Data brief: maximum shift of a host atom and outward shift of the neighbours of point defects in crystals that contain indium

For 12 point defects in crystals that contain indium, the maximum shift of a host atom and outward shift of the neighbours were calculated with GFN1-xTB using tblite 0.8.0. The results are tabulated below.

\begin{tabular}{lrrrr}
\hline
crystal & crystal structure & defect & max. shift of a host atom (Å) & mean outward shift of neighbours (Å) \\
\hline
In2AsP & R3m & As-on-P antisite, cell of 28 atoms & 0.051 & 0.05 \\
Al2InAsP2 & P3m1 & As-on-P antisite (next to 3 Al and 1 In), cell of 24 atoms & 0.057 & 0.04 \\
In3As2P & P3m1 & P-on-As antisite (site 1 of 2), cell of 24 atoms & 0.059 & -0.04 \\
Al3Ga2In2P7 & I-4m2 & Al-on-Ga antisite, cell of 28 atoms & 0.059 & -0.05 \\
Al2In3As4P & R3m & P-on-As antisite (next to 4 In), cell of 30 atoms & 0.527 & -0.07 \\
Al2InP3 & P3m1 & P-on-In antisite, −2.4\% biaxial strain in the (0001) plane, cell of 24 atoms & 0.177 & -0.10 \\
Ga3InO6 & Cm & O vacancy (site 6 of 6), cell of 29 atoms & 0.653 & -0.14 \\
Ga3InAs4 & Amm2 & Ga vacancy (site 2 of 2), cell of 31 atoms & 0.264 & -0.16 \\
Ga2In2AsN3 & Pm & As vacancy, cell of 31 atoms & 0.506 & -0.24 \\
In4AsP3 & Amm2 & P vacancy (site 1 of 2), cell of 31 atoms & 0.743 & -0.36 \\
In4P3N & P-43m & P vacancy, cell of 31 atoms & 0.439 & -0.40 \\
GaIn4AsP4 & R3m & P vacancy (site 2 of 4), cell of 29 atoms & 0.947 & -0.44 \\
\hline
\end{tabular}

Where the outward shift of the neighbours was larger, the maximum shift of a host atom was usually smaller. Against this, the P-on-As antisite in Al2In3As4P had a larger outward shift of the neighbours than the Ga vacancy in Ga3InAs4 (-0.07 Å and -0.16 Å), while its maximum shift of a host atom was larger (0.527 Å and 0.264 Å).